The table lists the formation energy, volume per atom and transverse speed of sound of 9 crystals of three elements, as calculated with SevenNet-0 in SevenNet. The mean atomic mass is not a calculated result but follows from the formula.

```
crystal            formation energy (eV/atom)  mean atomic mass (u)  volume per atom (Å³)  transverse speed of sound (km/s)
TiBeCo2 (Heusler)                     -0.4715                  43.7                 10.93                               3.3
HfTa3O8 (Pmmm)                        -2.8260                  70.8                 12.24                               2.6
ZrVN2 (Pmmm)                          -1.2360                  42.5                 10.82                               3.3
CdGeSe2 (P4/mmm)                      -0.3537                  85.7                 23.20                               2.3
Mg5CuO6 (Cm)                          -2.2908                  23.4                 11.38                               3.5
Hg3Se2S (I-4m2)                       -0.1794                 132.0                 29.55                               1.2
Zn2CuO3 (Cm)                          -1.0988                  40.4                 12.19                               2.2
La5YO9 (R3)                           -3.4683                  61.8                 16.16                               2.1
Fe6Ge2B (P-62m)                       -0.2382                  54.6                 11.17                               2.6
```

Among the crystals listed, the transverse speed of sound is highest for Mg5CuO6 at 3.5 km/s and lowest for Hg3Se2S at 1.2 km/s. Crystals with a higher transverse speed of sound tend to have a smaller volume per atom. Mg5CuO6 does not follow this tendency. Compared with TiBeCo2, it has the higher transverse speed of sound (3.5 km/s against 3.3 km/s), but the larger volume per atom (11.38 Å³ against 10.93 Å³).